The density and volume per atom of 11 crystals that contain niobium follow. They were calculated with the unnamed plane-wave code, using PBEsol.

```
crystal             density (g/cm³)  volume per atom (Å³)
TaNbVTe6 (Cm)                   8.1                 24.85
TaNbSb2 (Imm2)                 10.4                 20.68
NbW (P4/mmm)                   14.0                 16.47
TiNbAl5Mo (P4/mmm)              4.9                 15.59
NbPd2 (I4/mmm)                 10.9                 15.57
Nb2O5 (Cmmm)                    4.6                 13.74
TaNbCr4 (P6_3mc)                9.9                 13.50
Ti5NbC3 (P31m)                  5.2                 12.99
NbCuN2 (R-3m)                   6.3                 12.17
HfNbCN (P2/m)                  11.0                 11.26
Ta2NbN3 (R32)                  12.9                 10.64
```

No consistent relation between the volume per atom and the density appears in this set. Density follows from two numbers: the mean atomic mass and the volume per atom. Their ratio, in u per Å³, times 1.6605 gives g/cm³. For the 3 crystals that contain nitrogen, the volume per atom averages 11.36 Å³. The remaining crystals average 16.67 Å³. TaNbVTe6 has the largest volume per atom in the table, 24.85 Å³. Ta2NbN3 has the smallest volume per atom, 10.64 Å³.

These calculations do not show whether all of these crystals can be made. Some exist only on paper.